## Crystals that contain germanium: calculated effective hole mass, band gap and effective electron mass

Below we give the effective hole mass, band gap and effective electron mass for 10 crystals that contain germanium, as calculated with mBJ in VASP 6.6.1. A preceding relaxation with PBEsol provides the crystal structures used here. We derive the mean atomic mass from each formula, independently of the calculations.

<table>
<tr><th>crystal</th><th>hole mass (mₑ)</th><th>band gap (eV)</th><th>mean atomic mass (u)</th><th>electron mass (mₑ)</th></tr>
<tr><td>Mg8GeSn3 (Pm-3m)</td><td>0.2</td><td>0.32</td><td>51.93</td><td>0.21</td></tr>
<tr><td>ZrSi2GeN4O2 (P1)</td><td>1.9</td><td>4.32</td><td>30.80</td><td>1.61</td></tr>
<tr><td>Hf2SiGeO8 (P-4m2)</td><td>3.1</td><td>4.29</td><td>48.81</td><td>0.70</td></tr>
<tr><td>TaAlGe2O6 (Fm-3m)</td><td>0.5</td><td>2.89</td><td>44.92</td><td>0.34</td></tr>
<tr><td>SiGe5N8 (R-3m)</td><td>0.9</td><td>3.54</td><td>35.95</td><td>0.41</td></tr>
<tr><td>SiGeSn2O8 (Cmm2)</td><td>1.9</td><td>3.07</td><td>38.84</td><td>0.30</td></tr>
<tr><td>LiGeNO (Pca2_1)</td><td>1.1</td><td>4.99</td><td>27.39</td><td>0.50</td></tr>
<tr><td>Si3GeO8 (C2)</td><td>3.5</td><td>7.14</td><td>23.74</td><td>0.84</td></tr>
<tr><td>CdGeN2 (R-3m)</td><td>0.7</td><td>1.32</td><td>53.26</td><td>0.16</td></tr>
<tr><td>BeGeAsP (I2_12_12_1)</td><td>0.3</td><td>1.29</td><td>46.88</td><td>0.39</td></tr>
</table>

The effective hole mass and the band gap follow a common trend: where the effective hole mass is larger, the band gap is usually larger too. One exception is Hf2SiGeO8: its effective hole mass is larger than that of LiGeNO (3.1 mₑ against 1.1 mₑ), yet its band gap is smaller (4.29 eV against 4.99 eV). With 3.5 mₑ, Si3GeO8 reaches the largest effective hole mass of the set. Mg8GeSn3 marks the other end with 0.2 mₑ. The 5 crystals that contain silicon have a mean effective hole mass of 2.3 mₑ, and the remaining ones a mean effective hole mass of 0.6 mₑ.